Surface energy and band gap of films with (100) faces

Here we have 7 films with (100) faces, and for each one the table lists the surface energy and band gap, which we calculated with r2SCAN in VASP 6.6.1.

| crystal | crystal structure | film | surface energy (J/m²) | band gap (eV) |
|---|---|---|---|---|
| WGe2(100) | I4/mmm | 6.6 Å | 2.130 | 0.000 |
| ThNi2P2(100) | P4/nmm | 10.2 Å | 1.262 | 0.000 |
| HfNbNO3(100) | P2_1 | 14.9 Å | 1.492 | 2.923 |
| V8Au(100) | I4/mmm | 4.4 Å | 3.037 | 0.000 |
| GeSn(100) | C2/m | 8.1 Å | 0.426 | 0.000 |
| KH2N(100) | P4_2/ncm | 12.4 Å | 0.143 | 2.535 |
| HfO2(100) | P4_2/nmc | 8.9 Å | 1.749 | 3.722 |

For surface energy and band gap, there's no clear pattern across the table. For surface energy, the two ends are V8Au(100) at 3.037 J/m² and KH2N(100) at 0.143 J/m².